The 14 crystals that contain mercury below are listed with their density and mean nearest-neighbour distance, computed by PET-OMat-S in UPET. The column of mean atomic mass is obtained directly from the composition.

```
crystal       structure  mean atomic mass (u)  density (g/cm³)  mean nearest-neighbour distance (Å)
MgCdHgO3         Cmc2_1                    64            6.766                                 2.08
Cu2HgGeS4         I-42m                    66            5.374                                 2.33
Mg3Hg2SeS4          R3m                    68            4.466                                 2.52
Zn5Hg3S8           P3m1                    74            5.449                                 2.40
Ba2CuHgO4        P4/mmm                    75            6.596                                 2.18
MnHgSeS            P3m1                    92            5.771                                 2.49
CdHgS2              R3m                    94            5.897                                 2.58
ZnHgSe2             R3m                   106            6.497                                 2.55
Ni2HgSn            P6mm                   109           10.314                                 2.63
Hg5PbS6            P3m1                   117            6.845                                 2.61
Zn2Hg3Pb3Se8       Cmm2                   124            6.399                                 2.64
Zr3Ag3Hg2          Pmm2                   125           10.080                                 2.96
Hg5TeSe2S2          R3m                   135            7.377                                 2.66
Hg5Te4Se          I-4m2                   159            7.404                                 2.84
```

A higher mean atomic mass mostly goes with a larger mean nearest-neighbour distance in these crystals. An exception is Ba2CuHgO4: its mean atomic mass is higher than that of Mg3Hg2SeS4 (75 u against 68 u), yet its mean nearest-neighbour distance is smaller (2.18 Å against 2.52 Å). The mean nearest-neighbour distance ranges from 2.08 Å for MgCdHgO3 to 2.96 Å for Zr3Ag3Hg2.